### Crystals that contain niobium: calculated density, bulk modulus and mean nearest-neighbour distance

For 11 crystals that contain niobium, the density, bulk modulus and mean nearest-neighbour distance were calculated with MACE at the MACE-MPA-0 level. The results are given in the table.

| crystal | structure | density (g/cm³) | bulk modulus (GPa) | mean nearest-neighbour distance (Å) |
|---|---|---|---|---|
| Ta2NbW3 | Cmm2 | 16.236 | 266 | 2.77 |
| Hf2TiNb2N5 | Immm | 9.946 | 256 | 2.19 |
| Nb4WSi | P4/mcc | 9.262 | 173 | 2.64 |
| Nb3Cd | Pm-3n | 8.762 | 119 | 2.72 |
| Hf2TiNbO8 | I-4m2 | 8.238 | 254 | 2.16 |
| TaNbGa2O8 | I-4m2 | 6.575 | 217 | 1.86 |
| TiNbSi2Ge2 | F222 | 6.189 | 172 | 2.61 |
| Sr2NbRuO6 | P4/mbm | 5.871 | 143 | 2.11 |
| NbGe2Sn | P-4m2 | 5.349 | 58 | 2.59 |
| TiNb2VO8 | Pmmm | 4.924 | 198 | 2.00 |
| Ti3NbO8 | Pmm2 | 2.788 | 98 | 1.89 |

Of all entries, Ta2NbW3 has the highest bulk modulus and NbGe2Sn the lowest, with 266 GPa and 58 GPa respectively. Where the bulk modulus is higher, the density is mostly higher too. TiNb2VO8 goes against this: its bulk modulus is higher than that of Nb3Cd (198 GPa against 119 GPa), yet its density is lower (4.924 g/cm³ against 8.762 g/cm³).

The possibility of making all of these crystals is not shown by these calculations, and some of the crystals exist only on paper.